Below are the maximum atomic spin moment and formation energy of 10 crystals that contain barium. All values come from PBE calculations run in GPAW.

```
crystal	structure	max. spin moment of an atom (μB)	formation energy (eV/atom)
Ba2MnCoO5	P4/mmm	3.39	-1.9206
BaMnGe	P4/nmm	3.31	-0.3021
BaFeSnTe4	I-4	3.12	-0.4561
Ba3CdFe2O6	C2/m	3.03	-1.7660
BaCaMn2O6	P4/mmm	2.65	-2.1159
BaSrCoNiO5	Pmmm	2.42	-1.6694
BaSrZrRuO6	Cm	1.41	-2.4010
Ba2VSnO6	P4/mmm	0.96	-2.3513
BaTiO2	R3m	0.27	-2.0773
BaCaV2O6	P-6m2	0.26	-2.4895
```

There is a positive tendency: where the formation energy is higher, the maximum atomic spin moment is usually larger. Compare BaFeSnTe4 and Ba2MnCoO5: the formation energy is -0.4561 eV/atom for BaFeSnTe4 and -1.9206 eV/atom for Ba2MnCoO5, so BaFeSnTe4 has the higher formation energy. Its maximum atomic spin moment is nevertheless smaller, at 3.12 μB against 3.39 μB.